The table lists 10 crystals of three elements with their volume per atom, formation energy, maximum zone-centre phonon frequency without LO shift and minimum optical phonon frequency. We calculated these values with MACE-MPA-0, using MACE.

| crystal | structure | volume per atom (Å³) | formation energy (eV/atom) | max. phonon at Γ, no LO shift (cm⁻¹) | min. optical phonon at Γ (cm⁻¹) |
|---|---|---|---|---|---|
| LiInS2 | P3m1 | 23.71 | -0.864 | 384.30 | 59.26 |
| W4Si7Ge | Amm2 | 13.71 | -0.303 | 397.58 | 108.93 |
| Hg2SeS | P-4m2 | 29.08 | -0.174 | 202.48 | 16.94 |
| TiSiO4 | F-43m | 20.87 | -3.044 | 1007.84 | -57.96 |
| CuRh2Te4 | spinel | 24.19 | -0.374 | 205.69 | 63.68 |
| AlCuPt | Fmmm | 16.14 | -0.299 | 347.47 | 38.77 |
| Mg2TiB6 | C2/m | 9.08 | -0.463 | 757.75 | 208.13 |
| VCu2Sn | Ama2 | 14.92 | 0.065 | 214.53 | 66.41 |
| Al2GaSb3 | I-4m2 | 29.85 | -0.169 | 292.04 | 59.63 |
| Ti2CrN3 | P-3m1 | 9.10 | -1.345 | 543.38 | 152.06 |

Crystals with a larger volume per atom tend to have a lower minimum optical phonon frequency. The trend is not strict. Al2GaSb3 and TiSiO4 run against this trend. Al2GaSb3 has the larger volume per atom (29.85 Å³ against 20.87 Å³). Yet its minimum optical phonon frequency is higher (59.63 cm⁻¹ against -57.96 cm⁻¹). The comparison of CuRh2Te4 with AlCuPt gives another counterexample. For CuRh2Te4, the volume per atom is 24.19 Å³, and for AlCuPt, it is 16.14 Å³. Despite the larger volume per atom, CuRh2Te4 has a minimum optical phonon frequency of 63.68 cm⁻¹, which is higher than the 38.77 cm⁻¹ of AlCuPt. We separate the 3 crystals that contain titanium from the rest. Their mean volume per atom is 13.02 Å³, against 21.66 Å³ for the others.

In the table, imaginary phonon frequencies are listed as negative values. Their presence shows that the structure is unstable as given.